## Crystals of space group Amm2 that contain oxygen: effective electron masses

We calculated the effective electron masses of 6 crystals of space group Amm2 that contain oxygen with LDA, using CP2K, and collected the results in the table below. All calculations start from structures relaxed with PBEsol. The mean atomic mass is not a calculated result. It follows directly from the formula.

| crystal | electron mass (mₑ) | mean atomic mass (u) |
|---|---|---|
| Mn2SeSO8 | 1.227 | 29 |
| KYTi2O6 | 1.164 | 32 |
| KLaTi2O6 | 0.557 | 37 |
| Al4SiSnO10 | 0.550 | 26 |
| Cd2SeSO8 | 0.396 | 39 |
| ZrTiPb2O6 | 0.292 | 65 |

For the effective electron mass, the range runs from 0.292 mₑ for ZrTiPb2O6 up to 1.227 mₑ for Mn2SeSO8. The mean atomic mass and the effective electron mass mostly move in opposite directions here. A crystal with a higher mean atomic mass usually has a smaller effective electron mass. The trend does not hold for KYTi2O6 and Al4SiSnO10. The mean atomic mass is 32 u for KYTi2O6 and 26 u for Al4SiSnO10, while the effective electron mass is 1.164 mₑ for KYTi2O6, which is larger than the 0.550 mₑ of Al4SiSnO10.